### Worked example: band gap and electron affinity of single layers

We start from 19 single layers. For each of them the table gives the band gap and electron affinity, calculated at the rev-vdW-DF2 level with VASP. Before the calculations, all structures were relaxed with a different method, PBE+D3(BJ).

```
crystal   band gap (eV)  electron affinity (eV)
Ga5InTe6            1.3                   3.833
PbI2                2.5                   3.960
ZrHf2Se6            0.4                   5.229
ZrS2                1.1                   5.473
WTeS                1.3                   3.669
InSe                1.6                   4.632
WS2                 1.9                   3.981
AlAgCl4             3.1                   3.460
Sb2S3               0.7                   5.275
WMoSe2S2            1.7                   3.945
GaSe                2.0                   4.094
SnO                 3.0                   2.584
MgI2                3.6                   2.902
ZrSnS4              0.2                   6.447
WMoSe4              1.5                   3.908
Bi2Te2Se            0.9                   4.659
SiP2                1.3                   4.261
PbO                 2.6                   2.296
Bi2Te3              1.0                   4.504
```

Crystals with a larger electron affinity mostly have a smaller band gap, although this is a tendency rather than a strict rule. Compare GaSe with WTeS. Although GaSe has the larger electron affinity of the two (4.094 eV against 3.669 eV), its band gap of 2.0 eV is larger than the 1.3 eV of WTeS. The band gap ranges from 0.2 eV for ZrSnS4 to 3.6 eV for MgI2. Split the table into the 3 crystals that contain zirconium and the rest. The mean band gap is 0.6 eV in the first group and 1.9 eV in the second.